We calculated the electron affinity and minimum direct gap of 10 films that contain tantalum with PBE, using SIESTA. The results are summarized in the table. The structures used here come from an earlier relaxation with PBEsol.

\begin{tabular}{lrrrr}
\hline
crystal & crystal structure & film & electron affinity (eV) & minimum direct gap (eV) \\
\hline
LaTaO4(010) & Cmc2\_1 & 7.3 Å & 3.045 & 3.2 \\
LuTaO4(010) & P2/c & 5.4 Å & 2.914 & 4.6 \\
TaNbO5(010) & P2\_1/m & 7.7 Å & 3.994 & 2.9 \\
TaAlO4(010) & Pbcn & 16.9 Å & 3.746 & 3.3 \\
MgTa2O6(001) & P4\_2/mnm & 18.4 Å & 4.603 & 2.7 \\
ScTaO4(001) & C2/m & 6.5 Å & 2.615 & 4.0 \\
YTaO4(010) & P2/c & 16.3 Å & 3.317 & 4.2 \\
TaSiC2(10-10) & P6\_3mc & 5.5 Å & 4.801 & 0.3 \\
Ta2O5(010) & Pmmn & 6.5 Å & 3.582 & 2.9 \\
MgTaNbO6(100) & P-42\_1m & 9.5 Å & 4.927 & 2.8 \\
\hline
\end{tabular}

The minimum direct gap is largest for LuTaO4(010) and smallest for TaSiC2(10-10), with values of 4.6 eV and 0.3 eV. As a rule, the electron affinity is smaller where the minimum direct gap is larger, though the trend is not strict. The trend does not hold for LuTaO4(010) and ScTaO4(001). Although LuTaO4(010) has a larger minimum direct gap (4.6 eV versus 4.0 eV), its electron affinity is larger, at 2.914 eV compared with 2.615 eV.